**Data brief: maximum atomic spin moment and maximum gap near the Fermi level of point defects in crystals that contain magnesium**

Below are 12 point defects in crystals that contain magnesium with their maximum atomic spin moment and maximum gap near the Fermi level. All values were calculated with HSE06 using VASP. The crystal structures had been relaxed beforehand with r2SCAN.

| crystal | crystal structure | defect | max. spin moment of an atom (μB) | max. gap near the Fermi level (eV) |
|---|---|---|---|---|
| MgSiO3 | Cmcm | 25% Bi | 0.4 | 3.11 |
| MgZnO2 | Pm | Mg vacancy (site 3 of 3), cell of 23 atoms | 0.5 | 2.03 |
| MgWO4 | P2/c | Ag-doped, cell of 24 atoms | 0.6 | 1.98 |
| MgZnCd2S4 | P3m1 | Mn-doped, cell of 32 atoms | 4.5 | 2.60 |
| MgCdSe2 | P3m1 | Sb-doped, cell of 36 atoms | 0.3 | 1.07 |
| MgZnSe2 | I-42d | Ag-doped, cell of 32 atoms | 0.1 | 2.23 |
| Na4Mg4Sb3P | Cm | Na vacancy (site 4 of 4), cell of 47 atoms | 0.1 | 1.02 |
| Mg3Zn5S8 | Pm | Mg vacancy (site 3 of 3), cell of 31 atoms | 0.4 | 2.24 |
| MgSe | R3m | I-doped, cell of 24 atoms | 0.0 | 2.32 |
| Mg2Zn2CdO5 | Cm | Mg vacancy (site 2 of 2), cell of 29 atoms | 0.5 | 1.83 |
| Mg2InCuS4 | I-42m | Bi-doped, cell of 32 atoms | 0.3 | 0.66 |
| Mg6NiO8 | Fm-3m | O vacancy (6-fold site), cell of 59 atoms | 0.7 | 1.70 |

Of all the entries, MgSiO3 with 25% Bi has the largest maximum gap near the Fermi level, at 3.11 eV. The smallest maximum gap near the Fermi level, 0.66 eV, is found for Bi-doped Mg2InCuS4. The data show no evident relation between the maximum atomic spin moment and the maximum gap near the Fermi level.